Computed density, band gap and mean nearest-neighbour distance, crystals that contain sulfur

Given: the density, band gap and mean nearest-neighbour distance of 10 crystals that contain sulfur, as calculated with PBE in SIESTA 5.4.2. Only the mean atomic mass is taken from the formula. The calculations do not supply it.

```
crystal     structure  density (g/cm³)  band gap (eV)  mean nearest-neighbour distance (Å)  mean atomic mass (u)
PbSnS2         P4/mmm            6.095           0.00                               2.9830                    98
Cd2SeS           R-3m            6.222           0.00                               2.8000                    84
Cd3Te2S         I-4m2            5.283           0.56                               2.7379                   104
Hg4Te3S          Pmm2            7.704           0.00                               2.7081                   152
CaTi4S8          R-3m            2.906           0.00                               2.4700                    38
Zn3Cd2SeS4         Cm            4.460           1.39                               2.4261                    63
ZnCr2S4        spinel            3.862           0.24                               2.3868                    43
Zn5SeS4          Imm2            4.184           1.80                               2.3802                    53
Li2CdSiS4         I-4            2.732           3.17                               2.2930                    35
FeSeS          Pmn2_1            6.044           0.43                               2.2845                    56
```

The highest density belongs to Hg4Te3S, at 7.704 g/cm³, and the lowest density to Li2CdSiS4, at 2.732 g/cm³. As a tendency, the density is higher where the mean atomic mass is higher. An exception: Cd3Te2S has a higher mean atomic mass than Cd2SeS (104 u against 84 u), and still its density of 5.283 g/cm³ is lower than that of Cd2SeS, 6.222 g/cm³. Compare the volumes per atom: 32.715 Å³ for Cd3Te2S, 22.408 Å³ for Cd2SeS. The extra room taken by each atom explains why Cd3Te2S is less dense despite its heavier atoms.